Below, 13 point defects in crystals that contain hafnium are listed together with their distance to the site's neighbours and change in volume per atom. All values were computed in GPAW with r2SCAN+D3(BJ).

| crystal | crystal structure | defect | mean distance to neighbours (Å) | change in volume (%) |
|---|---|---|---|---|
| HfTiSe4 | P-3m1 | 25% Cl | 2.62 | -4.490 |
| HfS2 | CdI2 type | Rh-doped, cell of 27 atoms | 2.45 | -3.569 |
| HfSe2 | CdI2 type | 25% Ga | 2.62 | -3.141 |
| HfSeS | P3m1 | Al-doped, cell of 24 atoms | 2.52 | -2.485 |
| HfWS4 | P-6m2 | 25% P | 2.71 | -1.832 |
| HfSnS4 | P-3m1 | Ti-doped, cell of 24 atoms | 2.46 | -1.790 |
| HfTiSe2S2 | P3m1 | Bi-doped, cell of 24 atoms | 3.08 | 0.370 |
| ZrHfS4 | P-3m1 | Se-doped, cell of 24 atoms | 2.66 | 0.907 |
| HfSn4Se10 | P-3m1 | 25% Bi | 2.84 | 1.454 |
| ZrHfTe2Se2 | P-3m1 | In-doped, cell of 24 atoms | 2.94 | 1.515 |
| HfSiTe | P4/nmm | I-doped, cell of 24 atoms | 3.00 | 1.597 |
| HfTeS | P3m1 | I-doped, cell of 27 atoms | 2.96 | 3.504 |
| HfTiTe2Se2 | P3m1 | Sn-doped, cell of 24 atoms | 2.81 | 3.528 |

The largest distance to the site's neighbours in the table belongs to Bi-doped HfTiSe2S2 (3.08 Å), the smallest distance to the site's neighbours to Rh-doped HfS2 (2.45 Å). Distance to the site's neighbours and change in volume per atom are positively correlated in this set: crystals whose distance to the site's neighbours is larger mostly have a larger change in volume per atom. Compared with Sn-doped HfTiTe2Se2, Bi-doped HfTiSe2S2 combines a larger distance to the site's neighbours (3.08 Å versus 2.81 Å) with a smaller change in volume per atom (0.370 % versus 3.528 %), contrary to the tendency stated above. HfTiSe4 with 25% Cl and Ti-doped HfSnS4 form another such case. With 2.62 Å, HfTiSe4 with 25% Cl has a larger distance to the site's neighbours than Ti-doped HfSnS4 with 2.46 Å, but its change in volume per atom is smaller, at -4.490 % against -1.790 %.